### Crystals of space group Cm and their calculated volume per atom and density

Calculations with Stillinger-Weber in LAMMPS supply the volume per atom and density of 8 crystals of space group Cm, and these values make up the table below. Unlike the other columns, the mean atomic mass is not calculated but obtained from the formula of each crystal.

```
crystal      volume per atom (Å³)  mean atomic mass (u)  density (g/cm³)
Zn5CdS6                    20.598                 52.64             4.24
Zn2Cd3S5                   22.702                 62.83             4.60
ZnCd3Se2S2                 24.911                 78.08             5.21
Zn2Cd3Te2S3                25.950                 81.94             5.24
Cd7HgSe8                   27.738                101.20             6.06
Cd4TeSe3                   29.177                101.77             5.79
Cd3Te2S                    30.703                104.08             5.63
Cd3Hg3Te5Se                32.868                138.00             6.97
```

Of the crystals in the table, Cd3Hg3Te5Se has the highest density, at 6.97 g/cm³, and Zn5CdS6 the lowest, at 4.24 g/cm³. A general tendency may be observed here: the higher the mean atomic mass, the higher, as a rule, the density. The tendency does not hold in every case. Compare Cd3Te2S and Cd7HgSe8: the former has the higher mean atomic mass (104.08 u against 101.20 u), but its density is lower (5.63 g/cm³ against 6.06 g/cm³). Density is the mean atomic mass divided by the volume per atom. For Cd3Te2S the mean atomic mass is larger than for Cd7HgSe8, but the volume per atom is also larger, 30.703 Å³ against 27.738 Å³, and by enough to make Cd3Te2S the less dense crystal. The 4 crystals that contain zinc have a mean density of 4.82 g/cm³, the others one of 6.11 g/cm³. Whether each of these crystals can be made is not settled by calculations of this kind. Some of them exist only on paper.